**Crystals of space group C2, calculated formation energy and mean nearest-neighbour distance**

Using VASP 6.6.1 with HSE06, we computed the formation energy and mean nearest-neighbour distance of 14 crystals of space group C2. The table gives the values.

| crystal | formation energy (eV/atom) | mean nearest-neighbour distance (Å) |
|---|---|---|
| MgZn3C4N8 | -0.251 | 1.418 |
| Mg3ZnC4N8 | -0.492 | 1.424 |
| Ta3NbGa4O16 | -2.539 | 1.924 |
| CdCu2GeSe2S2 | -0.495 | 2.336 |
| AlGa3Ag4S8 | -0.694 | 2.349 |
| Zn4SiSn3P8 | -0.269 | 2.364 |
| Cd2Si2SbAs3 | -0.141 | 2.460 |
| Al4GaSb2AsP2 | -0.441 | 2.465 |
| Zn4Ge2SnPbAs8 | -0.216 | 2.475 |
| AlGa3Ag4Se8 | -0.632 | 2.476 |
| Cd2Si2Sb3As | -0.036 | 2.531 |
| Mg2Ge2Sb3As | -0.180 | 2.570 |
| AlGa3Ag4Te8 | -0.427 | 2.677 |
| Cd2Cu3AgI8 | -0.603 | 2.687 |

At the top of the range for formation energy was Cd2Si2Sb3As with -0.036 eV/atom. At the bottom was Ta3NbGa4O16 with -2.539 eV/atom. The formation energy did not follow the mean nearest-neighbour distance in any clear way here. In the series AlGa3Ag4S8 -0.694 eV/atom, AlGa3Ag4Se8 -0.632 eV/atom, AlGa3Ag4Te8 -0.427 eV/atom, where one element moved down its group, the formation energy increased at every step. Some of these crystals exist only on paper, and calculations of this kind do not tell whether they can be made.